# Results for aluminium-doped crystals: distance to the site's neighbours, change in volume per atom and substitution energy

Calculations with PBEsol, carried out in VASP 6.6.1, gave the distance to the site's neighbours, change in volume per atom and substitution energy of 9 aluminium-doped crystals shown in the table.

\begin{tabular}{lrrrrr}
\hline
crystal & crystal structure & defect & mean distance to neighbours (Å) & change in volume (\%) & substitution energy (eV) \\
\hline
GaIr & CsCl type & Al-doped, cell of 32 atoms & 2.605 & -0.139 & -0.969 \\
PtSn2 & fluorite & Al-doped, cell of 24 atoms & 2.687 & -1.869 & -0.518 \\
SiGe5N8 & I-4 & Al-doped, cell of 28 atoms & 1.865 & 0.287 & -1.263 \\
MgZnTe2 & R3m & Al-doped, cell of 28 atoms & 2.743 & 1.468 & 1.127 \\
NbSiC2 & R3m & Al-doped, cell of 28 atoms & 2.051 & 1.022 & -0.138 \\
TiO2 & P4\_2/mnm & Al-doped, +1.2\% biaxial strain in the (001) plane, cell of 24 atoms & 1.939 & -0.518 & 2.593 \\
Cu2HgSiTe4 & I-42m & Al-doped, cell of 32 atoms & 2.619 & 0.409 & -0.821 \\
Au2Pb & cubic Laves & Al-doped, cell of 24 atoms & 3.275 & -1.512 & 0.625 \\
MgO & wurtzite & Al-doped, cell of 36 atoms & 1.812 & 0.562 & 0.603 \\
\hline
\end{tabular}

The highest substitution energy in the set belonged to Al-doped TiO2, at 2.593 eV, while Al-doped SiGe5N8 had the lowest substitution energy, at −1.263 eV. In this set of crystals, the distance to the site's neighbours varied without any apparent dependence on the substitution energy. Grouping the crystals showed that the 3 that contain silicon had an average substitution energy of −0.741 eV, while the remaining ones had an average of 0.577 eV.

All defects were neutral, and their energies refer to atoms exchanged with the pure elements.